### Films with (110) faces that contain antimony: ionisation energy, surface energy and mean nearest-neighbour distance

We use GPAW with PBEsol to calculate the ionisation energy, surface energy and mean nearest-neighbour distance of 7 films with (110) faces that contain antimony. The table shows the results.

```
crystal         crystal structure    film  ionisation energy (eV)  surface energy (J/m²)  mean nearest-neighbour distance (Å)
ZnSnSb2(110)                I-42d   4.5 Å                    4.81                   0.47                                 2.65
ScPdSb(110)          half-Heusler   4.4 Å                    4.04                   1.32                                 2.58
GaSb(110)             zinc blende  17.3 Å                    4.49                   0.56                                 2.64
Ge2Sb2Te5(110)                P-1  10.1 Å                    4.70                   0.24                                 2.80
InSb(110)             zinc blende  13.9 Å                    4.53                   0.45                                 2.80
CoSbO4(110)                  Imma   6.3 Å                    5.72                   1.08                                 1.89
AlSb(110)             zinc blende   8.7 Å                    4.91                   0.63                                 2.65
```

Most crystals follow one pattern here: the larger the mean nearest-neighbour distance, the lower the surface energy. ScPdSb(110) does not follow this trend. Its mean nearest-neighbour distance is larger than that of CoSbO4(110) (2.58 Å against 1.89 Å), but its surface energy is higher (1.32 J/m² against 1.08 J/m²). The surface energy ranges from 0.24 J/m² for Ge2Sb2Te5(110) up to 1.32 J/m² for ScPdSb(110).